Calculated formation energy and density of states near the Fermi level of crystals that contain tungsten

Below are 10 crystals that contain tungsten. The formation energy and density of states near the Fermi level shown for them are r2SCAN+D3(BJ) results from VASP. One column is different. The mean atomic mass comes from the formula, not from the calculations.

| crystal | structure | formation energy (eV/atom) | DOS within 0.2 eV of the Fermi level (states/eV per atom) | mean atomic mass (u) |
|---|---|---|---|---|
| Ti2WS6 | P-6m2 | -1.2433 | 0.3 | 52.44 |
| VWMoS6 | Cm | -1.0278 | 0.3 | 58.12 |
| TaWSeS3 | P3m1 | -1.0212 | 0.4 | 89.99 |
| HfWTeS3 | P3m1 | -0.9065 | 0.4 | 97.69 |
| TiWTeS3 | P3m1 | -0.8821 | 0.4 | 75.91 |
| Ta2WSe4S2 | P3m1 | -0.8800 | 0.5 | 102.86 |
| NbWTeSe3 | P3m1 | -0.6563 | 0.5 | 106.88 |
| TiWTe2Se2 | P3m1 | -0.6193 | 0.2 | 107.47 |
| NbWTe2Se2 | P-6m2 | -0.4861 | 0.7 | 114.98 |
| WSe3 | ReO3 type | 0.2513 | 0.7 | 105.19 |

Now compare the mean atomic mass with the formation energy. Crystals whose mean atomic mass is higher mostly have a higher formation energy too. This is a tendency, not a strict rule. Compare TiWTe2Se2 with WSe3. The mean atomic mass is 107.47 u for TiWTe2Se2 and 105.19 u for WSe3. The formation energy is -0.6193 eV/atom for TiWTe2Se2 and 0.2513 eV/atom for WSe3. So here the trend breaks, since the formation energy of TiWTe2Se2 is lower. Now split the table. 6 crystals contain sulfur. Their mean formation energy is -0.9935 eV/atom. The others average -0.3776 eV/atom. In the table, WSe3 has the highest formation energy. That value is 0.2513 eV/atom. At the other end sits Ti2WS6, with -1.2433 eV/atom. Compare NbWTeSe3 and WSe3. Their mean atomic mass is nearly the same, 106.88 u and 105.19 u. Their formation energy is clearly different, -0.6563 eV/atom and 0.2513 eV/atom.